## Density of states near the Fermi level and lattice parameter a for crystals of space group P4/mbm

We calculated the density of states near the Fermi level and lattice parameter a of 9 crystals of space group P4/mbm at the PBE level with GPAW. The values are listed in the table below. The mean atomic mass listed in the table is not a calculated quantity but follows directly from the chemical formula.

```
crystal   DOS within 0.2 eV of the Fermi level (states/eV per atom)   a (Å)  mean atomic mass (u)
Y3Ag2                                                           1.4  8.3410                    96
CaY2Ge2                                                         0.4  7.6104                    73
Y2MgGe2                                                         0.3  7.2805                    69
Zr2InNi2                                                        0.7  7.2110                    83
Y2AgGe2                                                         0.5  7.1525                    86
Ta3Ga2                                                          0.3  6.9244                   136
Zn3Ge2                                                          0.4  6.7757                    68
LaB2C2                                                          0.2  5.4002                    37
YB2C2                                                           0.2  5.3475                    27
```

The density of states near the Fermi level and the lattice parameter a are positively correlated in this set, in that a higher density of states near the Fermi level usually goes together with a larger lattice parameter a. The trend does not hold for Zr2InNi2 and CaY2Ge2. The density of states near the Fermi level is higher for Zr2InNi2 (0.7 states/eV per atom) than for CaY2Ge2 (0.4 states/eV per atom), but the lattice parameter a of Zr2InNi2, 7.2110 Å, is smaller than the 7.6104 Å of CaY2Ge2.